In the table, 12 sheets that contain sulfur appear with their ionisation energy, mean nearest-neighbour distance and electron affinity. Each value was calculated with r2SCAN+D3(BJ) in VASP.

| crystal | form | ionisation energy (eV) | mean nearest-neighbour distance (Å) | electron affinity (eV) |
|---|---|---|---|---|
| Ga2NiS4 | 2 layers | 4.85 | 2.2580 | 3.731 |
| WSeS | 3 layers | 5.16 | 2.4503 | 3.845 |
| W2MoSe2S4 | single layer | 5.75 | 2.4281 | 3.962 |
| MoS2 | 5 layers | 5.46 | 2.4008 | 4.350 |
| HfS3 | 2 layers | 6.20 | 2.3215 | 4.747 |
| Hf3Te2Se2S2 | 2 layers | 4.97 | 2.6288 | 4.939 |
| ZrHf4S10 | 2 layers | 6.70 | 2.5361 | 5.181 |
| ZrHfS4 | single layer | 6.74 | 2.5447 | 5.194 |
| Zr2Hf3S10 | 2 layers | 6.71 | 2.5413 | 5.239 |
| ZrS2 | 5 layers | 6.63 | 2.5634 | 5.344 |
| HfSn2S6 | single layer | 6.95 | 2.5528 | 5.530 |
| Hf4TiSnS12 | single layer | 6.70 | 2.5044 | 5.838 |

The table showed a tendency for the mean nearest-neighbour distance to be larger in crystals whose electron affinity was larger. One exception was Hf4TiSnS12. Its electron affinity of 5.838 eV was larger than the 4.939 eV of Hf3Te2Se2S2, but its mean nearest-neighbour distance of 2.5044 Å was smaller than the 2.6288 Å of Hf3Te2Se2S2. We also recorded an exception for HfS3 against WSeS. With electron affinity values of 4.747 eV and 3.845 eV, HfS3 was the one with the larger electron affinity, but its mean nearest-neighbour distance (2.3215 Å) was smaller than that of WSeS (2.4503 Å). Of all entries, Hf3Te2Se2S2 had the largest mean nearest-neighbour distance (2.6288 Å) and Ga2NiS4 the smallest mean nearest-neighbour distance (2.2580 Å).